# Films with (010) faces and their surface energy, mean nearest-neighbour distance and electron affinity

We ran PBE calculations in GPAW on 9 films with (010) faces, and what you see in the table are the resulting surface energy, mean nearest-neighbour distance and electron affinity.

```
crystal           crystal structure    film  surface energy (J/m²)  mean nearest-neighbour distance (Å)  electron affinity (eV)
ZrO2(010)                    P2_1/c  10.5 Å                    2.2                               2.0389                    1.64
Ge2SiN4(010)                 P2_1/m   6.1 Å                    2.0                               1.7458                    4.94
HfSiO4(010)                    Cmmm   6.6 Å                    0.9                               1.8467                    5.14
GeSnO4(010)                    Cmmm   6.6 Å                    0.8                               1.9462                    6.42
Zn4SeS3(010)                     Cm   5.9 Å                    0.4                               2.3159                    3.67
Ba2Ge(010)                     Pnma  10.9 Å                    0.4                               3.2939                    2.18
AlGa3Bi2As2(010)                 Cm   8.6 Å                    0.4                               2.5588                    3.80
CuAgS(010)                     Cmcm  13.7 Å                    0.3                               2.2990                    4.32
RbAuBr3(010)                   C2/m  11.2 Å                    0.1                               2.6843                    5.36
```

A crystal with a larger mean nearest-neighbour distance here usually has a lower surface energy, though it isn't a strict rule. If you compare ZrO2(010) with HfSiO4(010), it goes against the trend. ZrO2(010) has the larger mean nearest-neighbour distance (2.0389 Å against 1.8467 Å), and still its surface energy (2.2 J/m²) is higher than that of HfSiO4(010) (0.9 J/m²). We can write down one more exception with Ba2Ge(010) and CuAgS(010). The mean nearest-neighbour distance is larger for Ba2Ge(010), 3.2939 Å compared with 2.2990 Å for CuAgS(010). For surface energy, though, the value of Ba2Ge(010), 0.4 J/m², is higher than the value of CuAgS(010), 0.3 J/m². The surface energy spans from 0.1 J/m² for RbAuBr3(010) up to 2.2 J/m² for ZrO2(010). Take the 3 crystals that contain oxygen. Their mean surface energy is 1.3 J/m². For the remaining crystals it's 0.6 J/m².